Results for point defects in crystals that contain lanthanum (defect formation energy and outward shift of the neighbours)

What follows are calculated defect formation energy and outward shift of the neighbours for 18 point defects in crystals that contain lanthanum. I did the calculations in UPET at the PET-OMat-S level.

| crystal | crystal structure | defect | defect formation energy (eV) | mean outward shift of neighbours (Å) |
|---|---|---|---|---|
| LaInCu2 | Heusler | In-on-La antisite, cell of 32 atoms | 1.111 | −0.364 |
| La2C3 | I-43d | C vacancy, cell of 39 atoms | 0.710 | −0.292 |
| LaIrSi3 | I4mm | Ir-on-La antisite, cell of 25 atoms | 4.410 | −0.031 |
| LaNdTe6 | – | Nd vacancy, sheet, cell of 31 atoms | 5.492 | −0.016 |
| SrLaGaO4 | Imm2 | Ga-on-Sr antisite, −1.5% biaxial strain in the (100) plane, cell of 35 atoms | 4.365 | −0.009 |
| La3Mg3Ga2Tl | P3 | Ga vacancy (next to 3 La and 6 Mg), cell of 26 atoms | 2.033 | −0.001 |
| SrLa2P2Cl2 | Cc | La vacancy (site 2 of 2), cell of 27 atoms | 3.697 | 0.009 |
| LaMgNi4 | F-43m | Mg vacancy, cell of 23 atoms | 0.697 | 0.022 |
| LaAl4Co | Pmma | Al vacancy (next to 2 Co), cell of 23 atoms | 2.030 | 0.037 |
| LaAl2Ru2B | P4/mmm | B vacancy, cell of 23 atoms | 1.779 | 0.073 |
| La2LuY3O9 | Cm | La-on-Y antisite (site 1 of 3), cell of 30 atoms | 0.340 | 0.079 |
| LaRu2Si2 | I4/mmm | Si-on-Ru antisite, cell of 25 atoms | 1.700 | 0.091 |
| LaLuCO | R3m | C vacancy, cell of 27 atoms | 0.432 | 0.117 |
| LaScH4 | R-3m | La vacancy, cell of 23 atoms | 2.793 | 0.121 |
| LaTlHg2 | Heusler | La-on-Hg antisite, cell of 32 atoms | 0.962 | 0.128 |
| KLaTi2O6 | P4/mmm | Ti vacancy, cell of 39 atoms | 14.127 | 0.138 |
| Cs3La3Si2I4 | Cc | Si vacancy (site 1 of 2), cell of 23 atoms | 1.984 | 0.213 |
| LaGaO3 | R-3c | La vacancy, cell of 29 atoms | 12.134 | 0.219 |

As far as I can tell, knowing the outward shift of the neighbours of a crystal in this set tells you little about its defect formation energy. The La vacancy in LaGaO3 comes out on top in outward shift of the neighbours at 0.219 Å, while the In-on-La antisite in LaInCu2 sits at the bottom with −0.364 Å. All defects here are neutral. I computed their energies with atoms exchanged with the pure elements.